# Overview of Poisson's ratio, refractive index and bulk modulus in crystals of four elements

The table lists the Poisson's ratio, refractive index and bulk modulus of 7 crystals of four elements, calculated with PBE+D3(BJ) in VASP.

```json
[
  {"crystal": "WMoSe2S2", "structure": "P3m1", "Poisson's ratio": 0.199, "long-wavelength refractive index": 3.61, "bulk modulus (GPa)": 61.20},
  {"crystal": "ZrHf3P4I4", "structure": "P3m1", "Poisson's ratio": 0.204, "long-wavelength refractive index": 3.40, "bulk modulus (GPa)": 33.10},
  {"crystal": "AlB3PN3", "structure": "Pmm2", "Poisson's ratio": 0.253, "long-wavelength refractive index": 2.59, "bulk modulus (GPa)": 103.57},
  {"crystal": "BiSbS2I2", "structure": "Pmn2_1", "Poisson's ratio": 0.261, "long-wavelength refractive index": 3.27, "bulk modulus (GPa)": 22.19},
  {"crystal": "InSbI3Cl3", "structure": "P3", "Poisson's ratio": 0.277, "long-wavelength refractive index": 2.25, "bulk modulus (GPa)": 11.38},
  {"crystal": "ZnCdI2Br2", "structure": "Pmm2", "Poisson's ratio": 0.302, "long-wavelength refractive index": 2.07, "bulk modulus (GPa)": 15.13},
  {"crystal": "ZnCd2SnO4", "structure": "Amm2", "Poisson's ratio": 0.385, "long-wavelength refractive index": 2.83, "bulk modulus (GPa)": 89.54}
]
```

Where the Poisson's ratio is higher, the refractive index is usually lower. The tendency does not hold for ZnCd2SnO4 and InSbI3Cl3. With 0.385 against 0.277, ZnCd2SnO4 leads in Poisson's ratio, while its refractive index of 2.83 is higher than the 2.25 of InSbI3Cl3. The highest refractive index in the table belongs to WMoSe2S2 (3.61), the lowest to ZnCdI2Br2 (2.07).